The table lists 17 films that contain silicon with their mean nearest-neighbour distance and surface energy. Every value comes from my PBEsol calculations in the unnamed code.

\begin{tabular}{lrrrr}
\hline
crystal & crystal structure & film & mean nearest-neighbour distance (Å) & surface energy (J/m²) \\
\hline
Si2C(001) & Fd-3m & 6.1 Å & 1.980 & 0.9 \\
TiSi2(110) & Fddd & 8.2 Å & 2.496 & 2.5 \\
Sc2Pt3Si2(010) & Pbam & 4.3 Å & 2.512 & 2.0 \\
Hf2SiC(100) & Pmn2\_1 & 4.8 Å & 2.239 & 2.6 \\
WSiO4(100) & Cmmm & 12.7 Å & 1.818 & 1.4 \\
WMo2Si6(001) & C222 & 6.6 Å & 2.518 & 2.3 \\
BaSi2(11-20) & P6/mmm & 8.2 Å & 2.717 & 0.5 \\
ThCoSi3(100) & I4mm & 8.3 Å & 2.388 & 1.6 \\
CdAg2SiS4(100) & I-42m & 8.3 Å & 2.244 & 0.8 \\
NiSi(001) & Pnma & 13.8 Å & 2.259 & 2.2 \\
SiO2(001) & P4\_12\_12 & 5.3 Å & 1.570 & 2.0 \\
ScVSi4(110) & F222 & 8.3 Å & 2.470 & 2.0 \\
LaRhSi3(100) & I4mm & 12.7 Å & 2.505 & 1.3 \\
CoNiIrSi6(100) & Imm2 & 5.7 Å & 2.304 & 1.7 \\
WSiC2(11-20) & P3m1 & 4.6 Å & 1.875 & 2.3 \\
PdSi(001) & Pnma & 9.1 Å & 2.414 & 1.8 \\
Si3C(11-20) & R3m & 16.5 Å & 2.002 & 0.8 \\
\hline
\end{tabular}

There is no pattern I can make out linking surface energy to mean nearest-neighbour distance for these crystals.